### Computed formation energy and mean nearest-neighbour distance of crystals that contain zirconium

For 10 crystals that contain zirconium, we calculated the formation energy and mean nearest-neighbour distance with optB88-vdW, using SIESTA 5.4.2. The results are given below.

| crystal | structure | formation energy (eV/atom) | mean nearest-neighbour distance (Å) |
|---|---|---|---|
| ZrSi | Cmmm | −0.5343 | 2.7449 |
| Zr3HfSi8 | Amm2 | −0.5739 | 2.5987 |
| ZrTiNi4Si4 | Cmmm | −0.6569 | 2.3885 |
| ZrHfNi4Si4 | Cmmm | −0.7200 | 2.4005 |
| ZrSnS4 | P2/m | −1.1685 | 2.5977 |
| Zr4Se3S5 | Pm | −1.5475 | 2.5681 |
| ZrPbCl6 | Pmma | −1.5627 | 2.6909 |
| Zr4HfN5 | R-3m | −2.2013 | 2.2857 |
| ZrGeO4 | I4_1/a | −2.7892 | 1.8707 |
| Zr2TiO6 | C222 | −3.3326 | 1.8841 |

Of the crystals in the table, ZrSi has the highest formation energy (−0.5343 eV/atom) and Zr2TiO6 the lowest formation energy (−3.3326 eV/atom). Where the mean nearest-neighbour distance is larger, the formation energy is usually higher too. The trend does not hold for ZrPbCl6 and ZrTiNi4Si4. Although the mean nearest-neighbour distance of ZrPbCl6 is larger (2.6909 Å compared with 2.3885 Å), its formation energy is lower, at −1.5627 eV/atom against −0.6569 eV/atom. Averaged over the 4 crystals that contain silicon, the formation energy is −0.6213 eV/atom, against −2.1003 eV/atom for the other crystals.